## Table of distance to the site's neighbours and change in volume per atom, fluorine-doped crystals

The table gives distance to the site's neighbours and change in volume per atom of 10 fluorine-doped crystals. These are calculated values, obtained with PBE+D3(BJ) in VASP.

| crystal | crystal structure | defect | mean distance to neighbours (Å) | change in volume (%) |
|---|---|---|---|---|
| Sn2SeS3 | P3m1 | F-doped, cell of 36 atoms | 2.417 | -0.57 |
| HgO | Pnma | F-doped, cell of 32 atoms | 2.287 | -1.33 |
| Mo2SeS3 | P3m1 | F-doped, cell of 24 atoms | 2.290 | -0.92 |
| VWO4 | P-6m2 | F-doped, cell of 24 atoms | 2.119 | 0.56 |
| SnO | P4/nmm | F-doped, cell of 32 atoms | 2.398 | -1.17 |
| CdH2O2 | P-3m1 | F-doped, −1.6% biaxial strain in the (0001) plane, cell of 30 atoms | 1.591 | 2.47 |
| NbWSe2S2 | P-6m2 | F-doped, cell of 24 atoms | 2.287 | -1.09 |
| HfO2 | CdI2 type | F-doped, cell of 27 atoms | 2.274 | -2.01 |
| W2SeS3 | R3m | F-doped, cell of 24 atoms | 2.324 | -1.22 |
| AlPS4 | P222 | F-doped, cell of 24 atoms | 2.370 | -1.38 |

In this table the distance to the site's neighbours and the change in volume per atom show no clear relation. The distance to the site's neighbours ranges from 1.591 Å for F-doped CdH2O2 to 2.417 Å for F-doped Sn2SeS3.